### Summary of maximum shift of a host atom and outward shift of the neighbours for point defects in crystals that contain oxygen

Using GPAW with PBEsol, we calculated the maximum shift of a host atom and outward shift of the neighbours of 6 point defects in crystals that contain oxygen. The table summarizes the values.

| crystal | crystal structure | defect | max. shift of a host atom (Å) | mean outward shift of neighbours (Å) |
|---|---|---|---|---|
| ZrTiO4 | Pmc2_1 | Ti vacancy, cell of 23 atoms | 1.130 | 0.3 |
| ZnCdO2 | P3m1 | Zn vacancy (site 3 of 3), cell of 35 atoms | 0.372 | 0.3 |
| AlInO2 | P6_3/mmc | Al vacancy, cell of 31 atoms | 0.171 | 0.2 |
| ZrHfTi2O8 | Pm | Hf-on-Ti antisite (site 2 of 2), cell of 24 atoms | 0.116 | 0.1 |
| WO3 | P6/mmm | O vacancy (site 1 of 2), cell of 23 atoms | 0.345 | 0.2 |
| MgZn2O3 | R3 | O vacancy (site 1 of 4), cell of 23 atoms | 0.198 | -0.1 |

In most cases, a larger maximum shift of a host atom goes together with a larger outward shift of the neighbours. One exception: the O vacancy in MgZn2O3 has a larger maximum shift of a host atom than the Al vacancy in AlInO2 (0.198 Å against 0.171 Å), while the outward shift of the neighbours of the O vacancy in MgZn2O3 is smaller (-0.1 Å against 0.2 Å).